### Fermi velocity, volume per atom and density of states near the Fermi level for a set of crystals that contain gold

The following table gives calculated values of Fermi velocity, volume per atom and density of states near the Fermi level for 12 crystals that contain gold. All values were obtained with r2SCAN in VASP.

| crystal | mean Fermi velocity (×10⁵ m/s) | volume per atom (Å³) | DOS within 0.2 eV of the Fermi level (states/eV per atom) |
|---|---|---|---|
| Ga2Au (antifluorite) | 11.59 | 18.96 | 0.29 |
| GaAuSe2 (P-3m1) | 5.30 | 20.43 | 0.33 |
| AgAuSeS (R3m) | 4.67 | 23.87 | 0.81 |
| CoAuSn2 (P-3m1) | 6.75 | 19.29 | 0.52 |
| AlAu (R-3m) | 11.18 | 16.78 | 0.32 |
| InAuSn (half-Heusler) | 11.46 | 24.30 | 0.31 |
| Cu2AuSb (F-43m) | 5.47 | 16.69 | 0.41 |
| CaCdAu2 (Heusler) | 9.51 | 21.13 | 0.37 |
| Zr2Au (I4/mmm) | 4.50 | 21.13 | 0.45 |
| CuAgAuSn (P3m1) | 9.47 | 19.69 | 0.37 |
| Ni3Au (Cu3Au type) | 2.57 | 12.29 | 1.37 |
| YAu3 (Cu3Au type) | 7.74 | 20.25 | 0.46 |

At the extremes of the table are Ni3Au, whose density of states near the Fermi level of 1.37 states/eV per atom is the highest density of states near the Fermi level listed, and Ga2Au, whose density of states near the Fermi level of 0.29 states/eV per atom is the lowest density of states near the Fermi level. A higher density of states near the Fermi level is, for the most part, accompanied by a lower Fermi velocity. YAu3 departs from this trend. Its density of states near the Fermi level is higher than that of GaAuSe2 (0.46 states/eV per atom against 0.33 states/eV per atom), yet its Fermi velocity is higher (7.74 ×10⁵ m/s against 5.30 ×10⁵ m/s).